## Band gap, volume per atom and effective hole mass of selected crystals that contain antimony

Using LDA within CP2K, we calculated the band gap, volume per atom and effective hole mass of 10 crystals that contain antimony. The results are collected in the table.

```
crystal	band gap (eV)	volume per atom (Å³)	hole mass (mₑ)
Sb2O3 (Fd-3m)	2.9	16.1	1.98
AlSb (wurtzite)	1.1	28.4	0.23
Zn3Al3SbAs2Se3 (Cm)	0.9	23.0	0.24
Al4SbAs2P (Pm)	0.7	23.1	0.36
Al5GaSb2P4 (Cm)	0.6	22.4	0.28
AlGa2Sb3 (Imm2)	0.6	28.0	0.09
Al4SbAs2P (P3m1)	0.6	23.1	0.28
Al7SbAs5P (R3m)	0.4	22.8	0.30
AlGa3Sb4 (P-43m)	0.4	27.9	0.07
Sc4SbAs3Te4Se8 (R3m)	0.3	24.1	0.15
```

A larger effective hole mass is, for the most part, accompanied by a smaller volume per atom. A counterexample is given by Al4SbAs2P (Pm) and Al5GaSb2P4. With an effective hole mass of 0.36 mₑ, Al4SbAs2P (Pm) exceeds Al5GaSb2P4 (0.28 mₑ) in this respect, but its volume per atom, 23.1 Å³, is larger than the 22.4 Å³ found for Al5GaSb2P4. Similarly, AlSb and AlGa3Sb4 depart from the trend: although the effective hole mass of AlSb is larger (0.23 mₑ compared with 0.07 mₑ), its volume per atom is larger (28.4 Å³ versus 27.9 Å³).

A slight underestimation of volume is typical of LDA, which leads to densities marginally above measured values.